Computed mean nearest-neighbour distance and band gap across crystals of four elements

For 9 crystals of four elements, the table gives mean nearest-neighbour distance and band gap. The values come from r2SCAN calculations that I run in the unnamed plane-wave code.

```
crystal             mean nearest-neighbour distance (Å)  band gap (eV)
ScAl3Ga2N6 (C2/m)                                 2.034           3.42
Mg4HfTiO8 (C2/m)                                  1.987           3.40
La2MgMnO6 (R-3)                                   2.016           2.89
BaHfAl2O6 (P4/mmm)                                1.993           2.54
NaLi2Rh3O6 (C2/m)                                 2.083           1.77
Cs2CoNiCl6 (P-3m1)                                2.660           1.68
CdHgSnSe3 (P3m1)                                  2.700           0.55
Zr2Si4Ge5C (P3m1)                                 2.314           0.00
HfNb3CN3 (Pm-3m)                                  2.229           0.00
```

Of the crystals in the table, 4 contain oxygen. Their mean band gap is 2.65 eV, against 1.13 eV for the others. I see a tendency for the band gap to be smaller in crystals whose mean nearest-neighbour distance is larger. Compare ScAl3Ga2N6 with BaHfAl2O6. The mean nearest-neighbour distance is 2.034 Å for ScAl3Ga2N6 and 1.993 Å for BaHfAl2O6. The band gap is 3.42 eV and 2.54 eV. So ScAl3Ga2N6 has the larger mean nearest-neighbour distance and yet the larger band gap.